**Computed band gaps of crystals that contain mercury**

This log entry collects the band gaps of 6 crystals that contain mercury, calculated at the PBE+D3 level in ABINIT 10.8.3. The geometries used here come from an earlier relaxation with PBEsol. The mean atomic mass follows from the formula alone and is not an output of the runs. Expect the PBE+D3 band gaps to be on the small side compared with measurement.

```
crystal      structure  band gap (eV)  mean atomic mass (u)
ZnHgSnSe2S2         C2           0.93                 86.68
CdHgSeS            R3m           0.00                106.01
ZnHgSnS4           I-4           1.31                 73.27
ZnHgSeS           P3m1           0.00                 94.25
CdHgS2          P6_3mc           0.23                 94.28
ZnHgSnSe4          I-4           0.73                100.08
```

Mean band gap: 0.99 eV for the 3 crystals that contain tin, 0.08 eV for all others. On the whole, mean atomic mass and band gap move in opposite directions. Where the mean atomic mass is higher, the band gap is mostly smaller. Compared with ZnHgSeS, ZnHgSnSe4 has a higher mean atomic mass, 100.08 u against 94.25 u, and nevertheless a larger band gap, 0.73 eV against 0.00 eV.